## Calculated volume per atom and density of crystals of space group Pm-3m

The table lists the volume per atom and density of 12 crystals of space group Pm-3m, as calculated with PBE in VASP. Unlike the other columns, the mean atomic mass is not calculated but taken from the formula.

```
crystal  volume per atom (Å³)  mean atomic mass (u)  density (g/cm³)
Na3CoMo                 37.75                    45              2.0
B7Se                    12.69                    19              2.5
MoSi4                   21.41                    42              3.2
ZrH6                     5.46                    14              4.2
Ti3PdSi                 20.85                    56              4.4
InCd3O                  31.53                    94              4.9
Y4N                     24.70                    74              5.0
Cr3MoSb                 20.84                    75              6.0
CdCu3Mo                 20.85                    80              6.4
Zr3WSi                  25.06                    97              6.4
Tc                      16.23                    97              9.9
Hf2H3                   10.37                    72             11.5
```

The density ranges from 2.0 g/cm³ for Na3CoMo to 11.5 g/cm³ for Hf2H3. In most cases, the crystals with a higher density are also those with a higher mean atomic mass.

An exception is found in Hf2H3 and InCd3O: although the density of Hf2H3 is higher (11.5 g/cm³ against 4.9 g/cm³), its mean atomic mass is lower than that of InCd3O (72 u against 94 u). The heavier atoms of InCd3O would by themselves raise its density. Its volume per atom, however, is 31.53 Å³, against 10.37 Å³ for Hf2H3, and this is what makes InCd3O the less dense of the two.